### Calculated formation energy and volume per atom of crystals that contain magnesium

The table lists the calculated formation energy and volume per atom of 10 crystals that contain magnesium, obtained with PET-MAD-S 1.6 in UPET. Mean atomic masses are taken from the formulas, not from the calculations.

```
crystal                    formation energy (eV/atom)  mean atomic mass (u)  volume per atom (Å³)
CaMgF4 (Cmmm)                                   −3.98                  23.4                  13.3
MgHgF3 (cubic perovskite)                       −2.65                  56.4                  12.7
La4MgHgSe8 (I-4)                                −1.84                 100.9                  26.5
Mg2AlAgS4 (Aem2)                                −1.28                  39.0                  22.0
MgZn4S5 (I-4)                                   −1.15                  44.6                  20.2
MgZn2CdSe2S2 (Cmm2)                             −1.04                  61.2                  23.3
Ba3Mg2Zr3Sb10 (Amm2)                            −0.60                 108.4                  28.1
YMg2 (P6_3/mmc)                                 −0.13                  45.8                  26.3
Mg3Bi (Cu3Au type)                              −0.12                  70.5                  23.9
Mg2CuSn (F-43m)                                  0.07                  57.7                  18.9
```

The crystals with a higher mean atomic mass mostly also have a larger volume per atom. MgHgF3 runs against this tendency: its mean atomic mass is higher than that of Mg2AlAgS4 (56.4 u vs. 39.0 u), but its volume per atom is smaller (12.7 Å³ vs. 22.0 Å³).